Values of mean nearest-neighbour distance, density and formation energy in crystals that contain nitrogen

Below are calculated mean nearest-neighbour distance, density and formation energy for 11 crystals that contain nitrogen. The values come from r2SCAN calculations run in VASP 6.6.1. The mean atomic mass is not a result of the calculations. It follows from the formula.

| crystal | structure | mean nearest-neighbour distance (Å) | density (g/cm³) | formation energy (eV/atom) | mean atomic mass (u) |
|---|---|---|---|---|---|
| HfTiTaNbN4 | P2/m | 2.1877 | 10.845 | -1.55 | 69.53 |
| Ti3VW2N6 | Amm2 | 2.1080 | 9.359 | -1.25 | 53.86 |
| Zr4NbN5 | Immm | 2.2642 | 7.434 | -1.82 | 52.78 |
| Sc4AlIn2N7 | I4mm | 2.1676 | 5.532 | -1.37 | 38.18 |
| TiVN2 | P-3m1 | 2.0820 | 5.796 | -1.57 | 31.71 |
| RuMoN2 | P6_3/mmc | 2.1436 | 9.392 | -0.04 | 56.26 |
| NbCrW2N4 | P3m1 | 2.1345 | 11.973 | -0.57 | 71.08 |
| Nb2CN | Fd-3m | 2.2030 | 7.950 | -0.98 | 52.96 |
| Sc2Al2InN5 | Immm | 2.1223 | 5.162 | -1.29 | 32.87 |
| Sc5AlN6 | P4/mmm | 2.1551 | 4.216 | -2.03 | 27.98 |
| ZrHfN2 | C2 | 2.2444 | 10.491 | -2.00 | 74.43 |

The density follows the mean atomic mass in most cases: a higher mean atomic mass, a higher density. Compare Sc4AlIn2N7 and TiVN2: mean atomic mass 38.18 u and 31.71 u, density 5.532 g/cm³ and 5.796 g/cm³. Despite the higher mean atomic mass, Sc4AlIn2N7 has the lower density. For Sc4AlIn2N7, the heavier atoms are more than offset by the larger volume per atom (11.460 Å³ against 9.083 Å³ for TiVN2). As a result Sc4AlIn2N7 has the lower density.

Whether every crystal here can be synthesised is not established by the calculations, and some are purely hypothetical.